For 14 crystals of four elements, the formation energy and net spin moment per atom given here were calculated with PBEsol, using Quantum ESPRESSO 7.5.

| crystal | formation energy (eV/atom) | net moment per atom (μB) |
|---|---|---|
| Ti2VCo2Ge (P-6m2) | 0.0145 | 0.234 |
| MnFeNiPt (Cmmm) | -0.0034 | 1.693 |
| AlCo4Ni2Pt (R-3m) | -0.0081 | 0.885 |
| Pd2IrRuGe2 (P4/nmm) | -0.1832 | 0.107 |
| TiAlInP3 (P3m1) | -0.3337 | 0.150 |
| MnFe2Ni3B6 (Amm2) | -0.3941 | 0.182 |
| MnNiRhSi (F-43m) | -0.4346 | 1.017 |
| LaCoNiGe2 (I-4m2) | -0.6488 | 0.265 |
| ZrCrCN (Cm) | -0.7978 | 0.000 |
| Ti2TaVS8 (Cmm2) | -1.0873 | 0.112 |
| ZrHfCrN3 (I4mm) | -1.4761 | 0.423 |
| Zr2Ti2CrN5 (Immm) | -1.6132 | 0.267 |
| Mg2FeNiF8 (Immm) | -2.6332 | 0.500 |
| Zr6HfMoO16 (I222) | -3.2635 | 0.083 |

The net spin moment per atom ranges from 0.000 μB for ZrCrCN to 1.693 μB for MnFeNiPt. No clear connection between the net spin moment per atom and the formation energy can be seen among these crystals. The 3 crystals that contain manganese have a mean net spin moment per atom of 0.964 μB, and the others one of 0.275 μB.